For 8 point defects in crystals that contain cobalt, the table gives the distance to the site's neighbours, density of states near the Fermi level, substitution energy and maximum atomic spin moment. The values come from calculations with PBEsol, carried out in Quantum ESPRESSO.

```
crystal   crystal structure                      defect  mean distance to neighbours (Å)  DOS within 0.4 eV of the Fermi level (states/eV per atom)  substitution energy (eV)  max. spin moment of an atom (μB)
MnCo2Si             Heusler  Ge-doped, cell of 32 atoms                            2.440                                                       0.38                      0.85                               2.9
Al2CoPt              P4/mmm  Cu-doped, cell of 32 atoms                            2.514                                                       0.45                      0.72                               0.8
MnBe2Co             Heusler  Ru-doped, cell of 32 atoms                            2.332                                                       0.47                      0.35                               2.5
CaCo2As2             I4/mmm  Cu-doped, cell of 25 atoms                            2.372                                                       0.67                      0.59                               0.6
CrCo2Si             Heusler  Nb-doped, cell of 32 atoms                            2.451                                                       0.69                     -0.19                               2.0
BeCo              CsCl type  As-doped, cell of 32 atoms                            2.283                                                       0.90                     -0.34                               0.3
AlCoCu         half-Heusler  Mn-doped, cell of 24 atoms                            2.331                                                       1.01                     -0.07                               1.1
ZrCo2           cubic Laves  Al-doped, cell of 24 atoms                            2.430                                                       1.21                     -0.56                               0.0
```

On the whole, the crystals with the higher substitution energy are those with the lower density of states near the Fermi level. One exception is Cu-doped CaCo2As2. Its substitution energy of 0.59 eV exceeds the 0.35 eV of Ru-doped MnBe2Co, but its density of states near the Fermi level (0.67 states/eV per atom) is higher than that of Ru-doped MnBe2Co (0.47 states/eV per atom). The substitution energy ranges from -0.56 eV for Al-doped ZrCo2 to 0.85 eV for Ge-doped MnCo2Si. All defects considered here carry no charge. Their energies are given for exchange of atoms with the pure elements.